**Point defects in crystals that contain indium, calculated change in volume per atom and distance to the site's neighbours**

We ran GFN1-xTB calculations in tblite 0.8.0 for 15 point defects in crystals that contain indium and report their change in volume per atom and distance to the site's neighbours in the following table.

```
crystal,crystal structure,defect,change in volume (%),mean distance to neighbours (Å)
GaIn3P4,R3m,25% Se,5.78,2.60
In4As3P,Amm2,25% Pb,5.70,2.74
InP,wurtzite,12.5% Sb,2.59,2.77
Al2GaInP4,Pm,"Pb-doped, cell of 32 atoms",1.13,2.68
AlIn2AsP2,P3m1,"Mg-doped, cell of 24 atoms",0.99,2.53
In6As5P,P3m1,"Se-doped, cell of 48 atoms",0.75,2.68
Ga5InAs3P3,Cm,11.1% S,0.40,2.53
AlIn5AsP5,P3m1,"Ga-doped, cell of 48 atoms",0.15,2.48
AlInAsP,P3m1,"Si-doped, cell of 36 atoms",0.10,2.34
AlInP2,P3m1,"Sn-doped, cell of 32 atoms",-0.11,2.60
AlGaIn2P4,P-4m2,12.5% Sn,-0.16,2.57
In5As4P,Cm,6.67% Zn,-0.35,2.53
Ga2InP3,Cm,"25% Mg, −3.6% biaxial strain in the (11-20) plane",-0.50,2.40
InAs,zinc blende,"N-doped, cell of 32 atoms",-3.76,2.27
Ga4InAs5,I-4,25% Be,-7.43,2.28
```

At the top of the range in distance to the site's neighbours sits InP with 12.5% Sb with 2.77 Å, and at the bottom N-doped InAs with 2.27 Å. In most cases, the crystal with the larger distance to the site's neighbours also has the larger change in volume per atom.

Against the tendency, the change in volume per atom of Sn-doped AlInP2 is smaller than that of Mg-doped AlIn2AsP2 (-0.11 % against 0.99 %), even though Sn-doped AlInP2 has the larger distance to the site's neighbours (2.60 Å against 2.53 Å). Comparing AlGaIn2P4 with 12.5% Sn with Ga-doped AlIn5AsP5 gives another case of this kind. The distance to the site's neighbours is larger for AlGaIn2P4 with 12.5% Sn, 2.57 Å against 2.48 Å for Ga-doped AlIn5AsP5, but the change in volume per atom of AlGaIn2P4 with 12.5% Sn, at -0.16 %, is smaller than the 0.15 % found for Ga-doped AlIn5AsP5.